The table below lists the volume per atom and minimum direct gap of 9 crystals that contain zinc, calculated with WC in SIESTA.

| crystal | structure | volume per atom (Å³) | minimum direct gap (eV) |
|---|---|---|---|
| Mg3ZnSeS3 | Pmm2 | 22.8 | 2.60 |
| MgZnSe2 | P-4m2 | 25.0 | 1.82 |
| CdZnS2 | P3m1 | 22.2 | 1.47 |
| ZnCd5S6 | R3 | 23.9 | 1.35 |
| Zn3HgSe2S2 | Amm2 | 22.9 | 0.82 |
| ZnCd5Se6 | R3 | 27.4 | 0.72 |
| ZnCdSe2 | R3m | 25.8 | 0.69 |
| MgZn5Te3Se3 | P3m1 | 26.7 | 0.62 |
| Zn5CdO6 | P3m1 | 12.4 | 0.24 |

The minimum direct gap is largest for Mg3ZnSeS3 and smallest for Zn5CdO6, with values of 2.60 eV and 0.24 eV. In this table, the minimum direct gap and the volume per atom show no clear relation to each other. Some of the crystals here exist only on paper, and calculations of this kind cannot show whether all of them can be made.